**Crystals of two elements: shear modulus, band gap, transverse speed of sound and mean nearest-neighbour distance**

Calculations with PBE+D3(BJ), run in Quantum ESPRESSO 7.5, supply the shear modulus, band gap, transverse speed of sound and mean nearest-neighbour distance of the 13 crystals of two elements in the table.

```
crystal    structure  shear modulus (GPa)  band gap (eV)  transverse speed of sound (km/s)  mean nearest-neighbour distance (Å)
BaCl2       fluorite                12.35            5.7                             1.858                                3.155
BaCl2          P-62m                15.24            4.6                             1.950                                3.134
BaCl2           Pnma                12.50            5.1                             1.772                                3.103
SrCl2       fluorite                14.47            5.4                             2.149                                3.010
LaS        rock salt                42.82            0.0                             2.722                                2.909
CaCl2       fluorite                14.60            4.8                             2.417                                2.882
LuS        rock salt                50.77            0.0                             2.345                                2.651
InAs     zinc blende                25.48            0.0                             2.149                                2.642
TeSe11            C2                19.17            0.3                             1.864                                2.462
CdO        rock salt                47.37            0.0                             2.431                                2.369
InN         wurtzite                52.28            0.0                             2.766                                2.170
ZnO         P4_2/mnm                31.02            0.8                             2.405                                1.951
SiC             Cmmm                56.14            0.0                             4.918                                1.623
```

The shear modulus ranges from 12.35 GPa for BaCl2 (fluorite) to 56.14 GPa for SiC. On the whole, the band gap falls as the shear modulus rises: where the shear modulus is higher, the band gap is mostly smaller. One exception involves SrCl2 and BaCl2 (Pnma). Although SrCl2 has the higher shear modulus, with 14.47 GPa against 12.50 GPa, its band gap of 5.4 eV is larger than that of BaCl2 (Pnma), 5.1 eV.

Measured band gaps are usually larger than those that PBE+D3(BJ) gives.